We report the ionisation energy and surface energy of 8 films with (100) faces. All values were computed with PBEsol in GPAW.

```
crystal         crystal structure    film  ionisation energy (eV)  surface energy (J/m²)
Ga3In2As5(100)                 C2  13.8 Å                   4.722                  0.829
Al4GaAs5(100)                 I-4  13.5 Å                   4.952                  1.282
SrHf2PbO6(100)              I-42m   8.6 Å                   5.707                  1.314
BaSrHf2O6(100)              I-42m  11.6 Å                   5.914                  1.327
InHO2(100)                 Pmn2_1   8.2 Å                   6.273                  1.327
ZrTiO4(100)                  Pmma   5.8 Å                   6.461                  0.856
SnSiO4(100)                   I-4   5.3 Å                   7.728                  0.558
SiGeO4(100)                  Cmmm  12.1 Å                   8.059                  1.253
```

The surface energy and the ionisation energy show no clear relation in this table.